For 9 crystals of three elements, the minimum direct gaps were calculated with RPBE in VASP 6.6.1. The results follow. Prior to the calculations, each structure was relaxed using PBE. The mean atomic mass follows directly from each formula and is not a calculated quantity.

| crystal | mean atomic mass (u) | minimum direct gap (eV) |
|---|---|---|
| InCuO2 (R-3m) | 52.6 | 0.68 |
| LaRhO3 (R-3c) | 58.0 | 0.76 |
| K3Au3Sb2 (R-3m) | 119.0 | 1.23 |
| GeSnC2 (P3m1) | 53.8 | 1.33 |
| MgNb2O6 (P4_2/mnm) | 34.0 | 2.22 |
| Tl2SnCl6 (Fm-3m) | 82.2 | 2.59 |
| Si2GeN4 (P2_1/m) | 26.4 | 3.57 |
| Y2Si2O7 (P2_1/m) | 31.5 | 5.53 |
| AlPO4 (P3_221) | 20.3 | 5.82 |

The minimum direct gap ranges from 0.68 eV for InCuO2 to 5.82 eV for AlPO4. Crystals with a higher mean atomic mass tend to have a smaller minimum direct gap. Compare Tl2SnCl6 and InCuO2. The mean atomic mass is higher for Tl2SnCl6 (82.2 u) than for InCuO2 (52.6 u), while the minimum direct gap is larger for Tl2SnCl6 (2.59 eV) than for InCuO2 (0.68 eV).